We report the density of states near the Fermi level and maximum atomic spin moment of 10 manganese-doped crystals. The values were obtained from PBEsol calculations in GPAW 26.7.0.

| crystal | crystal structure | defect | DOS within 0.4 eV of the Fermi level (states/eV per atom) | max. spin moment of an atom (μB) |
|---|---|---|---|---|
| SiGe3Sn4 | P3m1 | Mn-doped, +3% biaxial strain in the (0001) plane, cell of 32 atoms | 0.24 | 3.4 |
| TaC | rock salt | Mn-doped, cell of 32 atoms | 0.36 | 2.4 |
| WN | P6_3/mmc | Mn-doped, cell of 32 atoms | 0.37 | 2.8 |
| Ta2NbC3 | P-3m1 | Mn-doped, cell of 24 atoms | 0.38 | 2.0 |
| Al5Cu | P-3m1 | Mn-doped, cell of 24 atoms | 0.44 | 2.2 |
| Al7Co | P-1 | Mn-doped, cell of 32 atoms | 0.48 | 2.3 |
| W2B | I4/mcm | Mn-doped, cell of 24 atoms | 0.55 | 1.4 |
| FeCoB2 | Amm2 | Mn-doped, cell of 24 atoms | 0.73 | 1.3 |
| Fe | bcc | Mn-doped, cell of 32 atoms | 0.95 | 2.3 |
| ZrFe2 | cubic Laves | Mn-doped, cell of 24 atoms | 0.95 | 1.8 |

Across the table, the maximum atomic spin moment spans from 1.3 μB for Mn-doped FeCoB2 up to 3.4 μB for Mn-doped SiGe3Sn4. In most cases, the crystals with the higher density of states near the Fermi level have the smaller maximum atomic spin moment. A departure from this pattern appears for Mn-doped Fe and Mn-doped Ta2NbC3. The density of states near the Fermi level is higher for Mn-doped Fe (0.95 states/eV per atom) than for Mn-doped Ta2NbC3 (0.38 states/eV per atom), yet the maximum atomic spin moment is larger for Mn-doped Fe (2.3 μB) than for Mn-doped Ta2NbC3 (2.0 μB). For the 3 crystals that contain iron, the mean maximum atomic spin moment is 1.8 μB. The remaining crystals average 2.4 μB.